Crystals of space group Cmcm that contain copper: volume per atom, formation energy and density

Below are 9 crystals of space group Cmcm that contain copper with their volume per atom, formation energy and density, calculated with SevenNet-l3i5 using SevenNet. The mean atomic mass is not a calculated result. It follows from the formula.

```
crystal    volume per atom (Å³)  formation energy (eV/atom)  density (g/cm³)  mean atomic mass (u)
SrCuBiSe3                25.620                       -0.86            6.450                  99.5
SrCuBiS3                 23.011                       -0.91            5.488                  76.1
Cu2Te                    21.252                        0.09            6.634                  84.9
Cu2Se                    18.452                       -0.04            6.181                  68.7
Cu2S                     16.605                       -0.14            5.305                  53.1
SrCuBiO3                 16.168                       -1.32            6.986                  68.0
LaGdCuO4                 13.864                       -2.64            7.250                  60.5
Cu2O                     13.286                       -0.32            5.962                  47.7
Co6Cu                    11.484                        0.17            8.617                  59.6
```

Crystals with a larger volume per atom tend to have a higher mean atomic mass as well. The tendency does not hold for Cu2S and LaGdCuO4. With 16.605 Å³, Cu2S has a larger volume per atom than LaGdCuO4 (13.864 Å³), while its mean atomic mass, 53.1 u, is lower than that of LaGdCuO4 (60.5 u). The volume per atom is largest for SrCuBiSe3 (25.620 Å³) and smallest for Co6Cu (11.484 Å³).